# Point defects in crystals that contain germanium: calculated defect formation energy and density of states near the Fermi level

Below are the calculated defect formation energy and density of states near the Fermi level of 8 point defects in crystals that contain germanium. All values come from PBE calculations in SIESTA.

\begin{tabular}{lrrrr}
\hline
crystal & crystal structure & defect & defect formation energy (eV) & DOS within 0.4 eV of the Fermi level (states/eV per atom) \\
\hline
Y10Si3Ge3 & P-62m & Y vacancy (next to 3 Ge), cell of 31 atoms & 3.099 & 0.689 \\
Hf2Ge & I4/mcm & Hf vacancy, −2\% biaxial strain in the (001) plane, cell of 23 atoms & 2.809 & 0.670 \\
GeSn & Fmmm & C interstitial, +3\% biaxial strain in the (001) plane, cell of 37 atoms & 2.481 & 0.421 \\
Ni4Si3Ge & Pm & C interstitial, cell of 33 atoms & 2.967 & 0.342 \\
SiGe2Pb3 & P3m1 & Pb vacancy (next to 4 Ge), cell of 23 atoms & 0.652 & 0.330 \\
Ca3Al2Ge2 & Immm & Ca vacancy (12-fold site), cell of 34 atoms & 2.757 & 0.292 \\
Ge7Pb & P3m1 & Ge interstitial, cell of 33 atoms & 0.896 & 0.180 \\
Si2Ge5Sn & P3m1 & Si-on-Ge antisite (site 5 of 5), cell of 32 atoms & 0.075 & 0.068 \\
\hline
\end{tabular}

As a tendency, the defect formation energy is higher for the crystals with a higher density of states near the Fermi level. The Hf vacancy in Hf2Ge does not follow this tendency: its density of states near the Fermi level is higher than that of the C interstitial in Ni4Si3Ge (0.670 states/eV per atom compared with 0.342 states/eV per atom), yet its defect formation energy is lower (2.809 eV compared with 2.967 eV). The density of states near the Fermi level ranges from 0.068 states/eV per atom for the Si-on-Ge antisite in Si2Ge5Sn to 0.689 states/eV per atom for the Y vacancy in Y10Si3Ge3.

The defects are neutral, and their energies refer to atoms exchanged with the pure elements.